### Table of band gap and formation energy for crystals of space group C2/c

Calculations with r2SCAN in VASP 6.6.1 gave band gap and formation energy for 7 crystals of space group C2/c. The table collects the results.

```
crystal    band gap (eV)  formation energy (eV/atom)
MgSi2SnO6           3.64                      -2.695
Sc3GaN4             1.08                      -1.667
Mg2SeS              2.82                      -1.560
Na2PbO2             2.24                      -1.347
ScAsS2              0.00                      -1.117
YIn2N3              1.33                      -0.650
Mn5C2               0.00                       0.215
```

The table shows a tendency. As the band gap grows, the formation energy mostly falls. The tendency fails for Na2PbO2 and Sc3GaN4. The band gap is 2.24 eV for Na2PbO2 and 1.08 eV for Sc3GaN4. The formation energy is -1.347 eV/atom for Na2PbO2 and -1.667 eV/atom for Sc3GaN4, so that of Na2PbO2 is higher.